# Calculated band gap, volume per atom and density of states near the Fermi level of crystals that contain scandium

The following table gives band gap, volume per atom and density of states near the Fermi level for 9 crystals that contain scandium. The values were obtained from PBE calculations performed with VASP 6.6.1. Unlike the other columns, the mean atomic mass is determined by the formula alone.

```
crystal,band gap (eV),mean atomic mass (u),volume per atom (Å³),DOS within 0.2 eV of the Fermi level (states/eV per atom)
ScHf3 (P6_3/mmc),0.000,145,22.6,0.7
ScVSi2 (Pmc2_1),0.000,38,15.4,0.4
NaScNb2O6 (P4/mmm),0.000,35,12.6,0.6
RbScRu2O6 (P4/mmm),0.000,43,12.0,0.6
ScNb (R-3m),0.000,69,20.4,1.3
ScAu2 (I4/mmm),0.000,146,18.7,0.4
LiScNb2O6 (P4/mmm),0.000,33,12.5,0.6
ScTaN2 (P6_3/mmc),0.000,63,10.9,0.0
Y3ScCu4 (Im-3m),0.000,71,20.2,0.7
```

The largest volume per atom in the table belongs to ScHf3 (22.6 Å³). The smallest belongs to ScTaN2 (10.9 Å³). In general, the density of states near the Fermi level is higher where the volume per atom is larger, although the trend is not strict. The tendency does not hold for ScVSi2 and RbScRu2O6. Although ScVSi2 has a larger volume per atom (15.4 Å³, against 12.0 Å³ for RbScRu2O6), its density of states near the Fermi level of 0.4 states/eV per atom is lower than the 0.6 states/eV per atom of RbScRu2O6. Although their volume per atom is almost equal, at 20.4 Å³ for ScNb and 20.2 Å³ for Y3ScCu4, the two differ markedly in density of states near the Fermi level: 1.3 states/eV per atom against 0.7 states/eV per atom. Separating the table into the 3 crystals that contain oxygen and the rest gives mean values of volume per atom of 12.4 Å³ and 18.0 Å³, respectively.